### A look at bulk modulus, elastic constant C33, longitudinal speed of sound and minimum optical phonon frequency in crystals that contain nitrogen

The following table brings together 9 crystals that contain nitrogen, with bulk modulus, elastic constant C33, longitudinal speed of sound and minimum optical phonon frequency for each, as calculated with PET-OMAD-S in the program UPET 0.3.1.

```
crystal    structure  bulk modulus (GPa)  C33 (GPa)  longitudinal speed of sound (km/s)  min. optical phonon at Γ (cm⁻¹)
Al6GaBN8       P-42m               208.5      294.9                              10.049                            188.7
TaV2N3           R32               310.6      773.8                               7.888                            283.5
ZrMo3C2N2      P-3m1               296.6      601.2                               7.808                            104.3
TiMoN2          R-3m               295.9      381.4                               7.790                            -72.7
TaW2N3           R32               350.3      622.2                               5.935                            158.6
Ta2V2CN         P3m1               234.0      389.3                               5.606                             53.0
Zr2Hf2N3         R3m               196.0      351.7                               5.577                             73.6
ZrWN          P4/nmm               172.6      187.1                               4.599                             55.3
CdCN2          I-42d                50.7      149.9                               4.137                             31.1
```

In most cases, the crystals with the higher bulk modulus are also the ones with the higher longitudinal speed of sound. Not every crystal follows suit. Although TaW2N3 exceeds Al6GaBN8 in bulk modulus, with 350.3 GPa against 208.5 GPa, its longitudinal speed of sound of 5.935 km/s is lower than that of Al6GaBN8, which is 10.049 km/s. The longitudinal speed of sound spans a range from 4.137 km/s for CdCN2 up to 10.049 km/s for Al6GaBN8.

Wherever the phonon frequencies in the table drop below zero, the negative value marks an imaginary frequency, so the structure in this form is not a stable one. It is worth keeping in mind that such calculations do not reveal whether every one of these crystals can be synthesised. Some are known only as theoretical structures.